### Results for crystals of space group Immm that contain selenium, mean nearest-neighbour distance and lattice parameter b

This log entry collects the mean nearest-neighbour distance and lattice parameter b of 9 crystals of space group Immm that contain selenium, calculated at the PET-OMAD-S level in UPET.

| crystal | mean nearest-neighbour distance (Å) | b (Å) |
|---|---|---|
| MgZn2Se3 | 2.63 | 5.3429 |
| Zn2HgSe3 | 2.62 | 5.4160 |
| MgHg2Se3 | 2.76 | 5.5511 |
| MgCd2Se3 | 2.77 | 5.5761 |
| Sn3SeS2 | 2.87 | 5.8140 |
| Pb5SeS4 | 2.95 | 5.9491 |
| MgPb2TeSe2 | 2.92 | 6.0356 |
| Sn3TeSe2 | 2.98 | 6.0883 |
| Pb3TeSe2 | 3.06 | 6.2458 |

Looking down the mean nearest-neighbour distance column, the values run from 2.62 Å for Zn2HgSe3 to 3.06 Å for Pb3TeSe2. There is a general tendency for a larger lattice parameter b to come with a larger mean nearest-neighbour distance. Not every pair follows the tendency. The lattice parameter b of Zn2HgSe3 is larger than that of MgZn2Se3 (5.4160 Å versus 5.3429 Å), while its mean nearest-neighbour distance of 2.62 Å is smaller than the 2.63 Å of MgZn2Se3. As the varied element moves down its group (MgZn2Se3 2.63 Å, MgCd2Se3 2.77 Å, MgHg2Se3 2.76 Å), the mean nearest-neighbour distance changes direction along the way.